**How crystals of space group Amm2 that contain nitrogen differ in volume per atom and density**

For 11 crystals of space group Amm2 that contain nitrogen, the volume per atom and density shown below come from calculations with SevenNet-l3i5, run in SevenNet. The column for mean atomic mass is the exception here: it is read off the formula, not computed. Whether all of these crystals can be made is a question such calculations do not answer, and a few exist only on paper.

```
crystal     volume per atom (Å³)  density (g/cm³)  mean atomic mass (u)
Zr2HfSiN2                  17.02             6.78                    70
Ga4SbN3                    16.49             5.57                    55
Nb2WCN2                    11.00            10.30                    68
Ta7WCN5                    11.99            15.17                   109
HfTa2Nb3N6                 11.01            11.35                    75
GaIn3AsN3                  17.67             6.24                    66
Sr4InAuN2                  25.42             5.64                    86
ZrTa2Nb3N6                 11.05            10.21                    68
Zr2HfTiN2                  15.19             7.96                    73
SnH5CI3N2                  21.87             3.44                    45
TaNb2N3                    11.07            10.22                    68
```

As a rule, the density falls as the volume per atom rises in this table. Ta7WCN5 and Nb2WCN2 go against this tendency. Ta7WCN5 has the larger volume per atom (11.99 Å³ against 11.00 Å³), yet its density is higher than that of Nb2WCN2: 15.17 g/cm³ compared with 10.30 g/cm³. The explanation is the mass of the atoms. On average, an atom of Ta7WCN5 weighs 109 u, compared with 68 u for Nb2WCN2, and that more than makes up for the extra room each atom of Ta7WCN5 takes up. Looking at volume per atom alone, Sr4InAuN2 leads with 25.42 Å³, and Nb2WCN2 trails with 11.00 Å³.